Computed minimum direct gaps across crystals that contain sulfur

This table collects 11 crystals that contain sulfur. Their minimum direct gaps were calculated with GPAW 26.7.0 at the WC level. We started from structures that had been relaxed with PBE. Unlike the other columns, the mean atomic mass is worked out from the formula alone.

| crystal | structure | minimum direct gap (eV) | mean atomic mass (u) |
|---|---|---|---|
| CdPbSeS | P6_3mc | 1.1 | 108 |
| BeCd2Se2S | Imm2 | 0.9 | 71 |
| Zn5CdSeS5 | P3m1 | 1.0 | 57 |
| Li2TaNbS6 | R3 | 0.9 | 48 |
| TiSn3S8 | R-3m | 0.5 | 55 |
| Li3PSe2S2 | P-42_1m | 2.1 | 34 |
| As2TeS2 | I4_1md | 0.8 | 68 |
| HfSiGeS6 | P2 | 1.5 | 52 |
| Pb3SeS2 | P-3m1 | 0.3 | 127 |
| LiAgGeS3 | P2_1 | 1.5 | 47 |
| B2TeS2 | I4_1md | 1.9 | 43 |

The mean atomic mass mostly runs against the minimum direct gap: when the minimum direct gap is larger, the mean atomic mass is usually lower. One exception is CdPbSeS. Its minimum direct gap is larger than that of TiSn3S8 (1.1 eV against 0.5 eV), yet its mean atomic mass is higher (108 u against 55 u). Grouping the rows helps here: the crystals that contain lithium, 3 in all, have a mean minimum direct gap of 1.5 eV, and the others have a mean of 1.0 eV.